Calculations with MACE-MPA-0+D3(BJ), performed in MACE, provide the mean nearest-neighbour distances of the 16 crystals of space group R-3m gathered in the following table. The mean atomic mass is not a result of the calculations but follows directly from the chemical formula.

| crystal | mean atomic mass (u) | mean nearest-neighbour distance (Å) |
|---|---|---|
| ScHO2 | 19.49 | 1.436 |
| GaCuO2 | 41.32 | 1.897 |
| SiGe5N8 | 35.95 | 1.905 |
| Si4BiSb3O14 | 41.39 | 1.923 |
| CaHgO2 | 68.17 | 2.088 |
| Na3AgO2 | 34.81 | 2.104 |
| YSc4N5 | 33.88 | 2.271 |
| GaP | 50.35 | 2.279 |
| HfBrN | 90.80 | 2.370 |
| LiAgCl2 | 46.43 | 2.601 |
| CdCl2 | 61.10 | 2.656 |
| AgBiS2 | 95.24 | 2.773 |
| KYS2 | 48.03 | 2.851 |
| Sc2Te3 | 94.54 | 2.864 |
| Bi3SbSe6 | 122.25 | 2.866 |
| RbLaS2 | 72.12 | 3.013 |

On the whole, the mean atomic mass is higher where the mean nearest-neighbour distance is larger, although the trend is not strict. Not every pair follows this pattern. Although LiAgCl2 has a larger mean nearest-neighbour distance than CaHgO2, 2.601 Å versus 2.088 Å, its mean atomic mass of 46.43 u is lower than that of CaHgO2, which is 68.17 u.